Crystals that contain silicon: computed volume per atom and density

Listed below are the volume per atom and density of 13 crystals that contain silicon. The values were calculated with MACE 0.3.16 at the MACE-MPA-0 level. The mean atomic mass column is determined by the formula of each crystal, not by the calculations.

| crystal | structure | volume per atom (Å³) | density (g/cm³) | mean atomic mass (u) |
|---|---|---|---|---|
| Hf3NiSi4 | Pm | 16.095 | 9.1 | 88.31 |
| In2CdSiO6 | P-6m2 | 13.353 | 5.8 | 46.61 |
| Si3Ge2Sn | Imm2 | 23.538 | 4.1 | 58.04 |
| FePtSiGe | P2_1 | 13.990 | 10.4 | 87.91 |
| Si2Pb3C | I-4m2 | 25.819 | 7.4 | 114.96 |
| ZrRuSi2Ge2 | C2 | 15.657 | 7.0 | 65.62 |
| CaLi2SiO4 | I-42m | 10.722 | 2.8 | 18.25 |
| Ni3PtSi2Ge2 | Amm2 | 13.244 | 9.0 | 71.57 |
| Li2CdSiTe4 | I-4 | 31.714 | 4.4 | 83.10 |
| LuSi2 | P6/mmm | 17.580 | 7.3 | 77.05 |
| Si3GeO8 | P2 | 8.298 | 4.8 | 23.74 |
| Ni4SiGe | P-6m2 | 11.432 | 8.1 | 55.91 |
| Si5GeSn2 | P3m1 | 24.378 | 3.8 | 56.31 |

The largest volume per atom is found for Li2CdSiTe4 (31.714 Å³), the smallest for Si3GeO8 (8.298 Å³). In most cases, the mean atomic mass is higher where the volume per atom is larger.

One counterexample is found in Si5GeSn2, whose volume per atom is larger than that of FePtSiGe (24.378 Å³ against 13.990 Å³) while its mean atomic mass is lower (56.31 u against 87.91 u). For the 3 crystals that contain oxygen, the volume per atom averages 10.791 Å³, against 19.345 Å³ for all other entries.